## Calculated minimum direct gaps for crystals that contain tin

Calculated with DD-r2SCANH in VASP, the minimum direct gaps of 10 crystals that contain tin are collected in the table below. The crystal structures were relaxed beforehand with r2SCAN. The mean atomic mass comes from the chemical formula, not from the calculations.

| crystal | structure | mean atomic mass (u) | minimum direct gap (eV) |
|---|---|---|---|
| HfSnPb2O6 | P4/mmm | 80.8 | 4.0 |
| SnS2 | I-42d | 60.9 | 3.5 |
| SnO2 | Fd-3m | 50.2 | 5.0 |
| SnO2 | Pbca | 50.2 | 4.0 |
| HgSn2C3N6 | C2/m | 46.5 | 2.9 |
| ZnSnO3 | R3c | 46.4 | 4.1 |
| ZrSnO4 | Pc | 45.7 | 5.8 |
| Si3Ge2SnN8 | Cc | 32.9 | 5.2 |
| Si2GeSnO8 | Pm | 31.3 | 5.6 |
| Si3SnO8 | Cmmm | 27.6 | 7.0 |

At 7.0 eV, the minimum direct gap of Si3SnO8 is the largest in the set, and at 2.9 eV, that of HgSn2C3N6 is the smallest. Where the mean atomic mass is higher, the minimum direct gap is usually smaller. HfSnPb2O6 and HgSn2C3N6 run against this tendency: HfSnPb2O6 has the higher mean atomic mass (80.8 u against 46.5 u), yet its minimum direct gap is larger, 4.0 eV against 2.9 eV.